**Calculated band gaps for crystals that contain sodium**

The band gaps shown for these 14 crystals that contain sodium come from LDA calculations run in Elk. Structural relaxation preceded these calculations and used r2SCAN. Mean atomic masses come from the chemical formulas, not from the calculations.

```
crystal            mean atomic mass (u)  band gap (eV)
NaTaAs2 (R-3m)                       88            0.0
K2Na2I2O (I4/mmm)                    56            1.3
Na4Ag5P3 (P-1)                       60            0.3
NaBr (rock salt)                     51            3.8
Na4HgSb2 (R-3m)                      77            0.5
Na3ClO (Pm-3m)                       24            2.0
Na3Sb (P6_3/mmc)                     48            0.3
Na4HgP2 (R-3m)                       51            0.8
NaCl (rock salt)                     29            4.8
NaCrSe2 (R-3m)                       58            0.6
NaTaN2 (R-3m)                        58            1.2
NaTaP2 (R-3m)                        66            0.0
Na3Sb (Fm-3m)                        48            0.4
Na2ClF (P4/mmm)                      25            5.0
```

Where the band gap is larger, the mean atomic mass is usually lower. NaTaN2 has a larger band gap than Na3Sb (P6_3/mmc) (1.2 eV against 0.3 eV). Its mean atomic mass, at 58 u, is nevertheless higher than the 48 u of Na3Sb (P6_3/mmc). A further exception: K2Na2I2O has a larger band gap than Na3Sb (Fm-3m) (1.3 eV against 0.4 eV), while the mean atomic mass of K2Na2I2O (56 u) is higher than that of Na3Sb (Fm-3m) (48 u).